The following table covers 13 crystals of space group R-3m. Their longitudinal speed of sound and elastic constant C11 are not measured values but results of MACE-MPA-0 calculations that I carried out with MACE.

<table>
<tr><th>crystal</th><th>longitudinal speed of sound (km/s)</th><th>C11 (GPa)</th></tr>
<tr><td>EuZnS2</td><td>3.90</td><td>90</td></tr>
<tr><td>Ti2FePt3</td><td>4.97</td><td>354</td></tr>
<tr><td>Sn2SeS</td><td>3.77</td><td>76</td></tr>
<tr><td>MgZr4O8</td><td>5.85</td><td>215</td></tr>
<tr><td>Al3Co</td><td>6.11</td><td>141</td></tr>
<tr><td>SiSn</td><td>4.17</td><td>66</td></tr>
<tr><td>LiGa4Fe6</td><td>5.05</td><td>192</td></tr>
<tr><td>Tl2CdSe2O6</td><td>3.19</td><td>83</td></tr>
<tr><td>Zr7Co6</td><td>4.98</td><td>214</td></tr>
<tr><td>LuZrN2</td><td>6.65</td><td>430</td></tr>
<tr><td>YSc2Ga2N5</td><td>7.17</td><td>332</td></tr>
<tr><td>YSc2Al2N5</td><td>8.92</td><td>381</td></tr>
<tr><td>Hf2BC</td><td>5.62</td><td>355</td></tr>
</table>

At 430 GPa, the elastic constant C11 of LuZrN2 is the highest in the set. The lowest elastic constant C11 belongs to SiSn, with 66 GPa. Where one crystal has a higher longitudinal speed of sound than another, its elastic constant C11 is in most cases higher too.

The tendency does not hold for Al3Co and Ti2FePt3. The longitudinal speed of sound is 6.11 km/s for Al3Co and 4.97 km/s for Ti2FePt3, so it is higher for Al3Co, whereas the elastic constant C11 of Al3Co (141 GPa) is lower than that of Ti2FePt3 (354 GPa). Averaged over the 3 crystals that contain nitrogen, the elastic constant C11 is 381 GPa. For the rest of the table, the mean is 179 GPa.